### Crystals that contain lanthanum compared by formation energies

This table holds formation energies for 13 crystals that contain lanthanum. The values come from PBEsol calculations in VASP. Unlike the other columns, the mean atomic mass follows directly from the formula. Whether every crystal listed can be made is not settled by these calculations. Some are known only on paper.

| crystal | formation energy (eV/atom) | mean atomic mass (u) |
|---|---|---|
| LaAu2 (P6/mmm) | -0.78 | 178 |
| La3Rh3Sn2Sb (Amm2) | -0.94 | 121 |
| La3Mg (Cu3Au type) | -0.02 | 110 |
| La2CuAgSe4 (Pma2) | -1.31 | 96 |
| La2AlAs3 (P-6m2) | -0.86 | 88 |
| LaCu2Ge2 (I4/mmm) | -0.60 | 82 |
| NaLaAu4O8 (I-4) | -1.10 | 77 |
| La2ZrPbO6 (P4/mmm) | -2.42 | 67 |
| LaHf2TaO8 (I-4) | -3.40 | 67 |
| KLaCd2O4 (P4/mmm) | -1.74 | 58 |
| LaSc2BiO6 (I-42m) | -2.96 | 53 |
| LaCuO3 (R-3c) | -2.13 | 50 |
| CaLa2CrO6 (R-3) | -2.99 | 47 |

The formation energy ranges from -3.40 eV/atom for LaHf2TaO8 to -0.02 eV/atom for La3Mg. The mean atomic mass tends to be higher where the formation energy is higher. LaCuO3 runs against this: its formation energy is higher than that of LaHf2TaO8 (-2.13 eV/atom against -3.40 eV/atom), but its mean atomic mass is lower (50 u against 67 u). Averaged over the 7 crystals that contain oxygen, the formation energy is -2.39 eV/atom. The remaining crystals average -0.75 eV/atom.